We used VASP 6.6.1 with PBE to calculate the work function and density of states near the Fermi level of 14 films that contain selenium, and the table summarizes what came out.

| crystal | crystal structure | film | work function (eV) | DOS within 0.2 eV of the Fermi level (states/eV per atom) |
|---|---|---|---|---|
| CrSe(10-10) | NiAs type | 6.5 Å | 4.553 | 0.377 |
| Cu3Se2(100) | P-42_1m | 12.8 Å | 5.451 | 0.734 |
| FeHSe2(010) | Pnnm | 5.9 Å | 4.800 | 0.746 |
| TlSe(10-10) | P6_3/mmc | 17.9 Å | 4.824 | 0.487 |
| Ti3Se4(0001) | P6_3/m | 3.6 Å | 4.656 | 0.874 |
| LaLu2Se3(001) | – | 9 Å, Lu at the surface | 3.113 | 0.446 |
| Sc3PSe2(110) | – | 12 Å, P at the surface | 3.714 | 0.606 |
| Mn3Zn3Te4Se2(10-10) | – | 11 Å, Se at the surface | 4.951 | 0.313 |
| ScSe(110) | – | 12 Å, Se at the surface | 3.137 | 0.583 |
| Sn3Se2O4(100) | – | 7 Å, Se at the surface | 4.815 | 0.189 |
| Ni2SeS(11-20) | P-6m2 | 5.4 Å | 5.016 | 0.807 |
| Ta4InTe4Se4(001) | F-43m | 5.6 Å | 4.534 | 0.682 |
| Cr3Se4(001) | C2/m | 17.2 Å | 4.852 | 0.380 |
| Ge3Se2O4(001) | – | 9 Å, Se at the surface | 4.962 | 0.361 |

Within this table, the density of states near the Fermi level and the work function show no clear relation to each other. The highest density of states near the Fermi level in the table belongs to Ti3Se4(0001), at 0.874 states/eV per atom, while Sn3Se2O4(100) has the lowest, at 0.189 states/eV per atom.